**Lattice parameter a and minimum optical phonon frequency of crystals of space group I4/mmm that contain antimony**

The table below lists the lattice parameter a and minimum optical phonon frequency of 6 crystals of space group I4/mmm that contain antimony, calculated with SevenNet-0 in SevenNet.

| crystal | a (Å) | min. optical phonon at Γ (cm⁻¹) |
|---|---|---|
| Sr4Sb2O | 4.99 | 33 |
| BaCrSb2 | 4.40 | -27 |
| Sb2SeO2 | 3.82 | -61 |
| In3Sb2P | 4.17 | -95 |
| Ga3SbS4 | 5.54 | -127 |
| Li3SbO4 | 4.17 | -132 |

In this table there is no clear relation between the lattice parameter a and the minimum optical phonon frequency. The lattice parameter a ranges from 3.82 Å for Sb2SeO2 to 5.54 Å for Ga3SbS4. Look down the phonon frequencies in the table above. A negative number there stands for an imaginary frequency, and this tells us that the structure is unstable in this form.